Listed here are 13 point defects in crystals that contain sulfur together with their density of states near the Fermi level and maximum atomic spin moment, which were computed with LDA using CP2K 2026.2. Each structure entered these calculations after a prior relaxation with PBE+D3(BJ).

| crystal | crystal structure | defect | DOS within 0.4 eV of the Fermi level (states/eV per atom) | max. spin moment of an atom (μB) |
|---|---|---|---|---|
| VMoTe2S2 | P3m1 | V-on-Mo antisite, cell of 24 atoms | 0.527 | 0.67 |
| V2TeS3 | P3m1 | S-on-Te antisite, cell of 24 atoms | 0.633 | 0.98 |
| VMoSe2S2 | P3m1 | 16.7% Bi | 0.332 | 0.66 |
| VMoS4 | P-6m2 | P-doped, cell of 24 atoms | 0.460 | 0.61 |
| VS2 | P6_3/mmc | F interstitial, cell of 25 atoms | 0.535 | 0.62 |
| ScVSe2S2 | P3m1 | S vacancy (next to 3 Sc), cell of 23 atoms | 0.495 | 0.96 |
| Sc2CuSeS3 | P-6m2 | Sb-doped, cell of 28 atoms | 0.453 | 0.00 |
| VSeS | P6_3mc | Cl-doped, cell of 24 atoms | 0.650 | 0.56 |
| TiVS4 | P-3m1 | Ga-doped, −2.4% biaxial strain in the (0001) plane, cell of 24 atoms | 0.407 | 0.22 |
| VBiS4 | P-6m2 | Sn-doped, cell of 24 atoms | 0.674 | 0.00 |
| VMo3Te2S6 | P3m1 | P-doped, cell of 36 atoms | 0.283 | 0.89 |
| V2TeSeS2 | P3m1 | 25% In | 0.727 | 0.74 |
| VMoSeS3 | P3m1 | S vacancy (site 3 of 3), cell of 23 atoms | 0.464 | 0.33 |

The maximum atomic spin moment and the density of states near the Fermi level show no clear relation to each other in this table. The density of states near the Fermi level is highest for V2TeSeS2 with 25% In, at 0.727 states/eV per atom, and lowest for P-doped VMo3Te2S6, at 0.283 states/eV per atom. The 5 crystals that contain molybdenum have a mean density of states near the Fermi level of 0.413 states/eV per atom, while the remaining ones average 0.572 states/eV per atom.